**Hydrogen interstitials: calculated maximum shift of a host atom and defect formation energy**

Using UPET with PET-OMat-S, the maximum shift of a host atom and defect formation energy were calculated for 9 hydrogen interstitials, and the table below presents them side by side.

```
crystal,crystal structure,defect,max. shift of a host atom (Å),defect formation energy (eV)
Ge4Sn,C2/m,"H interstitial, cell of 31 atoms",0.52,0.9
ReSeS,F-43m,"H interstitial, cell of 25 atoms",0.13,0.6
GaN,wurtzite,"H interstitial, cell of 37 atoms",0.66,1.5
ZnCd3Se4,P-43m,"H interstitial, cell of 33 atoms",0.68,1.2
LiGa3,R-3m,"H interstitial, −1.6% biaxial strain in the (111) plane, cell of 37 atoms",0.22,0.7
Tl2Pt,I4/mcm,"H interstitial, cell of 25 atoms",0.36,0.2
LaAu2,Imma,"H interstitial, cell of 25 atoms",0.05,0.2
Cs2MnTe2,Ibam,"H interstitial, cell of 31 atoms",0.34,0.7
AlSb,wurtzite,"H interstitial, +2.25% biaxial strain in the (0001) plane, cell of 37 atoms",0.86,1.1
```

The table suggests that the maximum shift of a host atom follows the defect formation energy in the same direction, so that a higher defect formation energy generally goes along with a larger maximum shift of a host atom. A counterexample is provided by the H interstitial in GaN, whose defect formation energy of 1.5 eV is higher than the 1.1 eV of the H interstitial in AlSb, while its maximum shift of a host atom (0.66 Å) is nevertheless smaller than the 0.86 Å of the H interstitial in AlSb.

These are neutral defects, and their energies are stated for the exchange of atoms with the pure elements.